We calculate surface energy, minimum direct gap, mean nearest-neighbour distance and electron affinity for 7 films with (101) faces with r2SCAN+rVV10, running the unnamed code, and list the results below.

| crystal | crystal structure | film | surface energy (J/m²) | minimum direct gap (eV) | mean nearest-neighbour distance (Å) | electron affinity (eV) |
|---|---|---|---|---|---|---|
| SrAlGaSe4(101) | P4/nbm | 12.0 Å | 0.7 | 2.321 | 2.464 | 3.70 |
| YVO4(101) | I4_1/a | 4.6 Å | 1.0 | 3.994 | 1.786 | 3.40 |
| HfGeO4(101) | I4_1/a | 4.4 Å | 1.5 | 4.205 | 1.789 | 3.23 |
| ZrSiO4(101) | I4_1/a | 12.9 Å | 2.0 | 4.096 | 1.716 | 2.01 |
| BeO(101) | P4_2/mnm | 11.6 Å | 2.1 | 6.175 | 1.571 | 1.34 |
| Ba3Sc2O6(101) | I4/mmm | 8.1 Å | 0.9 | 3.174 | 2.186 | 1.24 |
| Ba3Lu2O6(101) | I4/mmm | 12.6 Å | 0.9 | 2.987 | 2.246 | 1.20 |

The mean nearest-neighbour distance spans from 1.571 Å for BeO(101) to 2.464 Å for SrAlGaSe4(101). The table shows the surface energy mostly running against the mean nearest-neighbour distance: larger mean nearest-neighbour distance, lower surface energy. Compare HfGeO4(101) with YVO4(101): the mean nearest-neighbour distance of HfGeO4(101) is larger (1.789 Å against 1.786 Å), and still its surface energy is higher, at 1.5 J/m² against 1.0 J/m².